# Table of isotopically pure lattice thermal conductivity at 300 K and volume per atom: crystals of space group P-43m

The table collects calculated isotopically pure lattice thermal conductivity at 300 K and volume per atom for 10 crystals of space group P-43m. The method was PET-MAD-S 1.6, and the program UPET 0.3.1.

| crystal | lattice thermal conductivity at 300 K, single isotopes (W/(m K)) | volume per atom (Å³) |
|---|---|---|
| MgZn3S4 | 21 | 20.315 |
| Ga4As3P | 32 | 22.161 |
| Zn4Te3S | 13 | 26.074 |
| B4Sb3P | 190 | 16.200 |
| B4SbP3 | 187 | 13.087 |
| MgCd3Se4 | 6 | 28.133 |
| Mg3CdSe4 | 10 | 26.924 |
| Mg3ZnS4 | 22 | 21.874 |
| Ga4SbAs3 | 26 | 24.298 |
| B4As3N | 74 | 11.476 |

No crystal in the table exceeds MgCd3Se4 in volume per atom, which reaches 28.133 Å³ there, and none falls below B4As3N, at 11.476 Å³. On the whole, the volume per atom is smaller where the isotopically pure lattice thermal conductivity at 300 K is higher, though the tendency is not without exceptions. The tendency has exceptions. One is Ga4As3P, which has a higher isotopically pure lattice thermal conductivity at 300 K than MgZn3S4 (32 W/(m K) against 21 W/(m K)) but a volume per atom of 22.161 Å³, larger than the 20.315 Å³ of MgZn3S4.